The following table gives the Fermi velocity, lattice parameter a and degree of spin polarisation near the Fermi level of 12 crystals of the CsCl type. The values are results of r2SCAN calculations carried out in VASP.

```
crystal	mean Fermi velocity (×10⁵ m/s)	a (Å)	degree of spin polarisation (%)
NbCo	5.4	3.079	28.22
GdCd	4.7	3.759	2.60
CoRu	4.5	2.975	42.10
CoNi	3.7	2.800	73.82
GaFe	3.6	2.937	72.78
FeRh	3.2	2.992	80.67
AlFe	3.2	2.849	81.60
TiIn	3.0	3.378	43.39
NiO	2.0	2.589	100.00
ErCd	2.0	3.714	63.80
TmHg	1.1	3.688	87.90
SmCd	1.0	3.878	84.28
```

NbCo shows the highest Fermi velocity in the table (5.4 ×10⁵ m/s), SmCd the lowest (1.0 ×10⁵ m/s). Sorting the table by Fermi velocity shows the degree of spin polarisation near the Fermi level decreasing for the most part. An exception is CoNi: its Fermi velocity is higher than that of TiIn (3.7 ×10⁵ m/s against 3.0 ×10⁵ m/s), yet its degree of spin polarisation near the Fermi level is higher (73.82 % against 43.39 %). A further exception is FeRh: its Fermi velocity of 3.2 ×10⁵ m/s is higher than the 2.0 ×10⁵ m/s of ErCd, yet its degree of spin polarisation near the Fermi level of 80.67 % is higher than the 63.80 % of ErCd.